Values of elastic constant C11, formation energy and volume per atom for crystals of three elements

The table lists the elastic constant C11, formation energy and volume per atom of 11 crystals of three elements, calculated with r2SCAN+D3(BJ) in VASP.

```
crystal           C11 (GPa)  formation energy (eV/atom)  volume per atom (Å³)
SeCO (R3m)             11.3                      -0.353                22.672
In2TeSe (P3m1)         62.0                      -0.537                32.697
Al2TeSe (P6_3mc)       86.8                      -0.585                28.010
GaInS2 (R3m)          100.7                      -0.749                23.853
GaInS2 (P-6m2)         96.7                      -0.757                23.919
HfPtS4 (P3m1)         171.4                      -1.191                20.850
Zr3SiS8 (P-3m1)       147.1                      -1.483                21.613
ZrSeS (P-3m1)         130.3                      -1.524                24.031
La2GeI2 (R-3m)         61.1                      -1.656                37.556
HfTiS4 (P3m1)         153.2                      -1.708                20.974
Zr2SeS3 (P-3m1)       136.6                      -1.793                23.476
```

The table shows a broad inverse relation between elastic constant C11 and volume per atom: a higher elastic constant C11 usually accompanies a smaller volume per atom. A deviation: ZrSeS has elastic constant C11 130.3 GPa and volume per atom 24.031 Å³, while SeCO has elastic constant C11 11.3 GPa and volume per atom 22.672 Å³. Although the elastic constant C11 of ZrSeS is higher, its volume per atom is larger.

Of the crystals listed, HfPtS4 has the highest elastic constant C11 (171.4 GPa) and SeCO the lowest (11.3 GPa). The 7 crystals that contain sulfur have a mean elastic constant C11 of 133.7 GPa, the remaining ones 55.3 GPa.